We ran r2SCAN calculations in VASP for 10 sulfur vacancies, and the table gives their maximum shift of a host atom, maximum gap near the Fermi level, outward shift of the neighbours and defect formation energy.

| crystal | crystal structure | defect | max. shift of a host atom (Å) | max. gap near the Fermi level (eV) | mean outward shift of neighbours (Å) | defect formation energy (eV) |
|---|---|---|---|---|---|---|
| Rb4MoS4 | P-43m | S vacancy, cell of 35 atoms | 0.54 | 0.6 | 0.543 | 3.467 |
| Rb2Li2SeS | P2_1/m | S vacancy, cell of 23 atoms | 0.09 | 2.1 | 0.087 | 5.131 |
| TiSn3S8 | R-3m | S vacancy (next to 3 Sn), cell of 23 atoms | 0.50 | 0.4 | 0.056 | 1.395 |
| SnPbTeS | R3m | S vacancy, cell of 27 atoms | 0.09 | 0.3 | -0.058 | 2.278 |
| MgS | rock salt | S vacancy, cell of 31 atoms | 0.07 | 1.7 | -0.066 | 1.454 |
| Zn3SeS2 | C222_1 | S vacancy (site 2 of 2), cell of 23 atoms | 0.66 | 2.2 | -0.085 | 4.008 |
| Mg4TeSe2S | Cm | S vacancy, cell of 31 atoms | 0.32 | 2.1 | -0.176 | 4.783 |
| Cd2SeS | Cm | S vacancy (site 1 of 3), cell of 35 atoms | 0.69 | 1.6 | -0.201 | 3.050 |
| Cd5HgSe3S3 | P3m1 | S vacancy (site 3 of 3), cell of 35 atoms | 0.84 | 0.9 | -0.357 | 3.060 |
| Y2ZnS4 | spinel | S vacancy, cell of 27 atoms | 1.19 | 1.2 | -1.111 | 4.314 |

In most pairs, the crystal with the larger outward shift of the neighbours has the smaller maximum shift of a host atom. An exception appears with the S vacancy in Rb4MoS4 (outward shift of the neighbours 0.543 Å, maximum shift of a host atom 0.54 Å) and the S vacancy in MgS (outward shift of the neighbours -0.066 Å, maximum shift of a host atom 0.07 Å): the crystal with the larger outward shift of the neighbours, the S vacancy in Rb4MoS4, has the larger maximum shift of a host atom. Defects are neutral throughout, and each energy is for atoms exchanged with the pure elements.